### Calculated density of states near the Fermi level, mean nearest-neighbour distance and surface energy of films with (0001) faces

The table lists density of states near the Fermi level, mean nearest-neighbour distance and surface energy for 7 films with (0001) faces, calculated with PBEsol in the unnamed plane-wave code.

```
crystal       crystal structure    film  DOS within 0.2 eV of the Fermi level (states/eV per atom)  mean nearest-neighbour distance (Å)  surface energy (J/m²)
TaGe2(0001)              P6_222  13.5 Å                                                        0.6                               2.6105                    2.0
Ti4Al3(0001)             P6_3/m  11.2 Å                                                        1.0                               2.7134                    1.9
Pt2Si3(0001)           P6_3/mmc  18.1 Å                                                        0.3                               2.4366                    1.3
Lu(0001)                    hcp   8.0 Å                                                        2.1                               3.2971                    1.3
Ag3Au2(0001)               R-3m  11.8 Å                                                        0.3                               2.8651                    1.1
Ag2Au7(0001)              P-31m  14.2 Å                                                        0.3                               2.8647                    0.9
Li2AuP(0001)           P6_3/mmc  11.6 Å                                                        0.1                               2.5004                    0.5
```

As density of states near the Fermi level rises, surface energy mostly rises too. Lu(0001) and TaGe2(0001) break the pattern. The density of states near the Fermi level of Lu(0001) is higher (2.1 states/eV per atom against 0.6 states/eV per atom), but its surface energy is lower (1.3 J/m² against 2.0 J/m²). Density of states near the Fermi level ranges from 0.1 states/eV per atom for Li2AuP(0001) to 2.1 states/eV per atom for Lu(0001). Averaged over the 3 crystals that contain gold, the density of states near the Fermi level is 0.2 states/eV per atom. Over the remaining crystals it is 1.0 states/eV per atom.